Consider the following 11 crystals that contain selenium. Their volume per atom and formation energy were calculated using the unnamed plane-wave code at the PBEsol level, and the results are given in the table.

```
crystal,structure,volume per atom (Å³),formation energy (eV/atom)
Pb2TeSe,P4/nmm,30.99,-0.4345
Cd5Te2Se3,R3m,30.46,-0.4773
SnPb5Se2S4,P1,26.22,-0.5357
PbSe2,I4/mcm,26.17,-0.3219
Zn2Hg2TeSe2S,R3m,25.91,-0.3609
ZnCd3SeS3,Ima2,24.02,-0.6513
ThPSe,P4/nmm,22.41,-1.4799
Cd4Se3S,Pmmm,21.63,-0.4899
LuSe,rock salt,21.37,-1.6219
MgTi2Se2S2,C2/m,18.45,-1.3409
Nb4SeS3,P-6m2,15.74,-0.9997
```

Looking down the formation energy column, the values run from -1.6219 eV/atom for LuSe up to -0.3219 eV/atom for PbSe2. Crystals with a higher formation energy tend, on the whole, to have a larger volume per atom as well. This does not hold for every pair. Although the formation energy of PbSe2 (-0.3219 eV/atom) is higher than that of Pb2TeSe (-0.4345 eV/atom), the volume per atom of PbSe2 is smaller: 26.17 Å³ against 30.99 Å³. Splitting the table, the mean formation energy is -0.4242 eV/atom for the 3 crystals that contain tellurium and -0.9302 eV/atom for the remaining ones.